Calculations with PBEsol in VASP 6.6.1 supply the density of states near the Fermi level, volume per atom and net spin moment per atom of 12 crystals that contain rhodium, which the following table sets side by side.

\begin{tabular}{lrrr}
\hline
crystal & DOS within 0.2 eV of the Fermi level (states/eV per atom) & volume per atom (Å³) & net moment per atom (μB) \\
\hline
Co4Rh (Immm) & 1.301 & 11.2 & 1.45 \\
Co7Rh3 (P3m1) & 1.066 & 11.5 & 1.23 \\
Co5RhW2 (Amm2) & 0.709 & 11.7 & 0.19 \\
Co2PtRh (P2/m) & 1.411 & 13.0 & 1.15 \\
Sr2RhO4 (I4/mmm) & 0.482 & 13.4 & 0.13 \\
MnRh2Ge (Heusler) & 0.516 & 13.5 & 1.16 \\
NiPt2Rh (P3m1) & 1.687 & 13.8 & 0.47 \\
NiRh2Sn (Heusler) & 1.262 & 14.2 & 0.24 \\
CoRhMo6 (Pm-3) & 1.224 & 14.6 & 0.19 \\
GdRh2 (cubic Laves) & 0.563 & 17.3 & 2.33 \\
SmIn5Rh (P4/mmm) & 1.694 & 22.7 & 0.82 \\
PrIn5Rh (P4/mmm) & 1.005 & 22.8 & 0.33 \\
\hline
\end{tabular}

The volumes per atom scatter without a clear trend when we order the crystals by net spin moment per atom. Among the crystals, 5 contain cobalt. Their mean volume per atom is 12.4 Å³, against 16.8 Å³ for all the others.